# Results for crystals of three elements: mean nearest-neighbour distance and Debye temperature

For 12 crystals of three elements, the table lists mean nearest-neighbour distance and Debye temperature. These are calculated values, obtained with r2SCAN in VASP.

```
crystal                    mean nearest-neighbour distance (Å)  elastic Debye temperature (K)
TiTaSi2 (P4/mmm)                                          2.55                         367.09
LuCuO3 (cubic perovskite)                                 2.02                         487.34
Mg4Te3S (Cm)                                              2.63                         219.98
Cd2SeS (R-3m)                                             2.77                         281.03
Ba3SnO (Pm-3m)                                            2.96                         230.92
PbSb2O6 (P-31m)                                           2.06                         361.08
KSnP (P6_3mc)                                             2.83                         260.85
Ga3AsP2 (I-4m2)                                           2.38                         401.61
Al2GaAs3 (I-4m2)                                          2.46                         385.04
CdSiAs2 (I-42d)                                           2.44                         302.79
KTlI2 (P-3m1)                                             3.54                         105.36
Mg3Hg2Se5 (I-4m2)                                         2.60                         193.79
```

The Debye temperature is highest for LuCuO3, at 487.34 K, and lowest for KTlI2, at 105.36 K. On the whole, crystals with a higher Debye temperature have a smaller mean nearest-neighbour distance, though not without exceptions. Take KSnP and Mg3Hg2Se5, which do not fit: the Debye temperature of KSnP is higher (260.85 K, against 193.79 K for Mg3Hg2Se5), whilst its mean nearest-neighbour distance is larger (2.83 Å, against 2.60 Å).